**Results for films that contain oxygen: minimum direct gap and electron affinity**

This section turns to 8 films that contain oxygen, whose minimum direct gap and electron affinity were computed with r2SCAN as implemented in VASP and are listed in the table that follows. Structural relaxation had been performed earlier with PBE, and the resulting crystal structures were used as they were.

\begin{tabular}{lrrrr}
\hline
crystal & crystal structure & film & minimum direct gap (eV) & electron affinity (eV) \\
\hline
SnO2(100) & rutile & 7.2 Å & 2.16 & 6.4 \\
LiGaO2(110) & P4/mmm & 6.4 Å & 1.53 & 4.8 \\
NaSbO3(10-11) & R-3 & 4.5 Å & 2.87 & 3.9 \\
Li2CO3(001) & C2/c & 8.7 Å & 5.93 & 0.6 \\
Al2O3(110) & C2/m & 11.4 Å & 4.00 & 2.8 \\
HfO2(001) & I4\_1/amd & 13.2 Å & 4.13 & 2.2 \\
TaPO(010) & P2\_1/c & 5.7 Å & 0.42 & 4.7 \\
Zr2SiSnO8(100) & I-4m2 & 10.2 Å & 3.19 & 4.1 \\
\hline
\end{tabular}

The electron affinity and the minimum direct gap tend to run in opposite directions here: a larger electron affinity usually goes together with a smaller minimum direct gap. SnO2(100) runs against this tendency: its electron affinity of 6.4 eV is larger than that of TaPO(010) (4.7 eV), yet its minimum direct gap, 2.16 eV, is larger than the 0.42 eV found for TaPO(010). Within this set, SnO2(100) has the largest electron affinity, at 6.4 eV, whereas Li2CO3(001) has the smallest electron affinity, at 0.6 eV.